For this exercise we calculated the band gaps of 7 crystals that contain indium with HSE03, using VASP, and collected the results in the table. Keep in mind that the geometries come from an LDA relaxation carried out beforehand. Mind that the mean atomic mass was not calculated in the same sense as the other columns: it is fixed by the chemical formula.

| crystal | structure | mean atomic mass (u) | band gap (eV) |
|---|---|---|---|
| Al3Ga2In3As8 | Pm | 72.8 | 1.451 |
| Al3In3Sb5As | P3m1 | 92.4 | 0.222 |
| Y3In5N8 | Cmm2 | 59.6 | 1.911 |
| GaInBiAs | P3m1 | 117.1 | 0.000 |
| InPS4 | I-4 | 45.7 | 3.198 |
| AlGaIn2SbAs3 | Pmm2 | 84.1 | 0.921 |
| Sc8AlInN10 | P2/m | 32.1 | 1.121 |

The band gap is largest for InPS4, at 3.198 eV, and smallest for GaInBiAs, at 0.000 eV. Crystals with a larger band gap mostly have a lower mean atomic mass, although this is a tendency rather than a strict rule. The tendency does not hold for Y3In5N8 and Sc8AlInN10. The band gap of Y3In5N8 is larger, 1.911 eV against 1.121 eV, but its mean atomic mass, 59.6 u, is higher than that of Sc8AlInN10, 32.1 u. Averaged over the 4 crystals that contain arsenic, the band gap is 0.649 eV. For the remaining crystals the average is 2.077 eV.